Calculated net spin moment per atom and volume per atom of crystals of two elements

Listed below are the calculated net spin moment per atom and volume per atom of 6 crystals of two elements. The calculations were done with revPBE in SIESTA.

```
crystal             net moment per atom (μB)  volume per atom (Å³)
Co3Ir (P-6m2)                            1.4                12.371
MnNi3 (Cu3Au type)                       1.3                11.634
Co2Cu (P4/mmm)                           1.2                14.048
FePd3 (Cu3Au type)                       1.1                14.970
Cr2F5 (C2/c)                             1.0                13.417
ZrCu (CsCl type)                         0.0                17.725
```

The volume per atom ranges from 11.634 Å³ for MnNi3 to 17.725 Å³ for ZrCu. In most cases, a larger volume per atom goes together with a smaller net spin moment per atom. The trend does not hold for Co3Ir and MnNi3. Although Co3Ir has the larger volume per atom of the two (12.371 Å³ against 11.634 Å³), its net spin moment per atom is larger than that of MnNi3 (1.4 μB against 1.3 μB). It is common for revPBE to overestimate volumes slightly, so that densities come out slightly low.